**A worked example: volume per atom and density in crystals of three elements**

We calculated the volume per atom and density of 10 crystals of three elements with LDA, running the calculations in VASP. The table gathers the results. The mean atomic mass was not calculated in the usual sense. You can get it from the formula alone.

```
crystal    structure  volume per atom (Å³)  density (g/cm³)  mean atomic mass (u)
SrMg4Zr        P-6m2                 24.84            3.076                    46
KSbP2          Fd-3m                 45.27            2.043                    56
GaNi6Si       P4/mmm                 10.38            9.002                    56
Sr4GeBr4       P-43m                 38.12            3.595                    83
Cd2SeS        P4/mmm                 20.48            6.808                    84
WPb3O6         Fm-3m                 15.29            9.791                    90
GaIn2Te4        P3m1                 32.02            5.999                   116
Hf3Ga3Mo2   P6_3/mcm                 16.71           11.630                   117
Ag5AuSn6       P-3m1                 21.78            9.201                   121
CdHg3Te4       Pm-3m                 26.41            9.624                   153
```

Of all the crystals listed, Hf3Ga3Mo2 has the highest density and KSbP2 the lowest density, with 11.630 g/cm³ and 2.043 g/cm³. In this table, density and mean atomic mass tend to move in the same direction, with a higher density in most cases pairing with a higher mean atomic mass. Not every pair follows this rule. GaNi6Si has a higher density than GaIn2Te4 (9.002 g/cm³ against 5.999 g/cm³), yet its mean atomic mass is lower: 56 u against 116 u. It may seem odd that GaIn2Te4 is less dense than GaNi6Si even though its atoms are heavier. The reason is that they take up more room, with a volume per atom of 32.02 Å³ against 10.38 Å³. WPb3O6 and CdHg3Te4 have nearly the same density, 9.791 g/cm³ and 9.624 g/cm³, but clearly different mean atomic mass: 90 u against 153 u.